**Computed effective electron mass and band gap of crystals of 5 elements**

Using CP2K 2026.2 with PBE+D3(BJ), we calculated the effective electron mass and band gap of 8 crystals of 5 elements, and the results are collected in the table. Relaxation of the structures had been done with r2SCAN ahead of these runs. Unlike the other columns, the mean atomic mass comes directly from the formula, not from calculation.

```
crystal,structure,electron mass (mₑ),mean atomic mass (u),band gap (eV)
AlGa2In3As2P4,Cm,0.066,65,0.681
Mg2ZnCd2HgTe6,C2,0.071,109,0.808
AlGaInAsP2,Cm,0.102,58,0.981
PbP2H5CI3,Amm2,0.255,56,0.846
SnP2H5CI3,Amm2,0.279,48,1.094
GeP2H5CI3,Amm2,0.345,44,0.984
Na2H3CO4F,P2_1/m,0.589,13,5.301
Si3GeSeN4O,P1,0.711,31,3.615
```

Sorting by mean atomic mass shows a tendency: the higher the mean atomic mass, the smaller the effective electron mass, with some departures. For Mg2ZnCd2HgTe6 (mean atomic mass 109 u, effective electron mass 0.071 mₑ) and AlGa2In3As2P4 (mean atomic mass 65 u, effective electron mass 0.066 mₑ), the tendency fails: the higher mean atomic mass belongs to Mg2ZnCd2HgTe6, yet its effective electron mass is larger. Among all entries, Si3GeSeN4O shows the largest effective electron mass (0.711 mₑ) and AlGa2In3As2P4 the smallest (0.066 mₑ). Along the series GeP2H5CI3 0.345 mₑ, SnP2H5CI3 0.279 mₑ, PbP2H5CI3 0.255 mₑ, only one element changes, moving down its group, and the effective electron mass falls at each step. Splitting the table, the 5 crystals that contain phosphorus average 0.209 mₑ in effective electron mass, while the others average 0.457 mₑ.